Calculated band gap, Debye temperature and shear modulus of crystals that contain gallium

Calculated values of the band gap, Debye temperature and shear modulus are reported here for 8 crystals that contain gallium. All calculations were carried out in VASP at the PBEsol level. Calculated with PBEsol, band gaps usually come out smaller than measured ones.

| crystal | structure | band gap (eV) | elastic Debye temperature (K) | shear modulus (GPa) |
|---|---|---|---|---|
| GaInCu2O4 | P2/m | 0.549 | 395.9 | 47.2 |
| ScGa2In3N6 | C2/m | 1.075 | 550.6 | 104.2 |
| AlGa2SbAs2 | Imm2 | 0.393 | 310.4 | 36.6 |
| GaAu3 | Cu3Au type | 0.000 | 113.1 | 11.9 |
| Ga2InBi2As | I-4m2 | 0.000 | 177.7 | 18.8 |
| Sc5GaN6 | P-6m2 | 0.904 | 588.4 | 69.6 |
| Al4Ga2Sb3As3 | Pm | 0.387 | 307.8 | 33.9 |
| ScAl2GaN4 | P2/m | 1.565 | 897.7 | 164.6 |

Averaged over the 3 crystals that contain scandium, the band gap is 1.181 eV, while the remaining crystals average 0.266 eV. Where the shear modulus is higher, the band gap is mostly larger too.